Using FLEUR with PBEsol, we computed the densities of states near the Fermi level of 8 crystals that contain tungsten. The table summarizes the results. Before these calculations, the crystal structures were relaxed with r2SCAN. Mean atomic masses come from the chemical formulas, not from the calculations.

```
crystal             mean atomic mass (u)  DOS within 0.2 eV of the Fermi level (states/eV per atom)
TaWSi4 (Cmmm)                      79.52                                                      0.241
TiTa2W2C5 (I4/mmm)                 83.75                                                      0.378
Nb3W5 (Im-3m)                     149.74                                                      0.454
Ir3W (P6_3/mmc)                   190.12                                                      0.534
W2C (P-31m)                       126.56                                                      0.561
W3Mo5 (Im-3m)                     128.91                                                      0.565
IrRu5WMo (Amm2)                   122.17                                                      0.860
WMo3 (P2_1/m)                     117.92                                                      0.865
```

Comparing mean atomic mass with density of states near the Fermi level across the table reveals no clear pattern. Averaged over the 3 entries that contain molybdenum, the density of states near the Fermi level is 0.763 states/eV per atom. For the rest it is 0.434 states/eV per atom. The highest density of states near the Fermi level in the table belongs to WMo3 (0.865 states/eV per atom), the lowest to TaWSi4 (0.241 states/eV per atom).